# Computed Young's modulus, volume per atom and formation energy for crystals of space group Cmcm

This table contains Young's modulus, volume per atom and formation energy of 12 crystals of space group Cmcm, computed at the PET-MAD-S 1.6 level with UPET.

| crystal | Young's modulus (GPa) | volume per atom (Å³) | formation energy (eV/atom) |
|---|---|---|---|
| NbCu | 119 | 14.82 | 0.0655 |
| WSiGe | 362 | 14.20 | -0.0629 |
| Zn2InN | 58 | 16.05 | 0.0842 |
| CsKCl2 | 19 | 35.87 | -2.2194 |
| CsLaZnTe3 | 21 | 39.46 | -1.4002 |
| NaBCl4 | 12 | 23.92 | -1.4349 |
| Cs2LiBi | 15 | 46.18 | -0.5486 |
| GaWB | 366 | 11.50 | -0.1655 |
| NaY2CuS4 | 84 | 21.69 | -1.9140 |
| NaMgF3 | 98 | 10.86 | -3.5139 |
| Ca2AuC | 57 | 20.87 | 0.0080 |
| TlCl | 19 | 30.78 | -1.2021 |

The highest Young's modulus in the table is found for GaWB (366 GPa), the lowest for NaBCl4 (12 GPa). Crystals with a larger volume per atom mostly have a lower Young's modulus. One exception is given by CsLaZnTe3 and NaBCl4, with values of volume per atom of 39.46 Å³ and 23.92 Å³ and values of Young's modulus of 21 GPa and 12 GPa. Here the crystal with the larger volume per atom, CsLaZnTe3, has the higher Young's modulus. Averaged over the 3 crystals that contain chlorine, the Young's modulus is 17 GPa. The remaining crystals average 131 GPa.